So far I have finished 14 point defects in crystals that contain sulfur. The table shows their outward shift of the neighbours and gap between filled and empty levels, all calculated with PBEsol in the unnamed plane-wave code.

```
crystal	crystal structure	defect	mean outward shift of neighbours (Å)	gap between filled and empty levels (eV)
Fe2TeSO8F2	C2	O vacancy (site 3 of 4), cell of 27 atoms	-0.021	0.59
NbCu3S4	P-43m	Nb vacancy, cell of 31 atoms	-0.146	0.00
Ga2Ag2Te3S	C2	S-on-Te antisite (site 1 of 2), cell of 32 atoms	-0.230	0.36
Pb6Te2Se3S	P3m1	S-on-Se antisite (site 1 of 3), cell of 48 atoms	-0.059	0.31
Al2S3	R-3c	S vacancy, cell of 39 atoms	-0.183	1.90
MgZn5Te3S3	Pm	Zn-on-Te antisite (site 1 of 3), cell of 24 atoms	-0.087	0.00
SrSnS3	Pnma	S vacancy (next to 2 Sn), cell of 39 atoms	-0.021	0.34
Sn4Pb2Se3S3	Pm	Se vacancy (site 3 of 3), cell of 23 atoms	-0.121	0.00
TiCdCu2S4	I-42m	Ti vacancy, cell of 31 atoms	-0.139	0.00
Li2In2SeS3	C2	Se vacancy, cell of 47 atoms	-0.120	2.13
CdHg4S5	I-4m2	S vacancy (site 3 of 3), cell of 29 atoms	-0.309	0.72
MgCdSeS	P3m1	Mg vacancy, cell of 35 atoms	-0.137	0.00
CdHgSeS	Pmm2	Se-on-Hg antisite, cell of 32 atoms	-0.010	0.21
ScTlS2	P6_3/mmc	Sc vacancy, +1% biaxial strain in the (0001) plane, cell of 31 atoms	0.010	0.00
```

I see no clear relation between gap between filled and empty levels and outward shift of the neighbours in this table.